A comparison of lattice parameter c and elastic constant C33 across crystals of space group P4_2/mnm that contain oxygen

Using rigid-ion Morse in LAMMPS, I worked out the lattice parameter c and elastic constant C33 for 7 crystals of space group P4_2/mnm that contain oxygen, and these calculated values make up the table below.

| crystal | c (Å) | C33 (GPa) |
|---|---|---|
| MgO | 3.33 | 191 |
| GeO2 | 2.88 | 577 |
| SnO2 | 3.17 | 422 |
| ZnO | 3.26 | 236 |
| TiO2 | 3.00 | 457 |
| ZrO2 | 3.25 | 485 |
| SiO2 | 2.74 | 602 |

There is a general tendency for the elastic constant C33 to be lower where the lattice parameter c is larger. ZrO2 and SnO2 are a case where the tendency fails, since ZrO2 has the larger lattice parameter c (3.25 Å compared with 3.17 Å) but an elastic constant C33 that is higher (485 GPa compared with 422 GPa).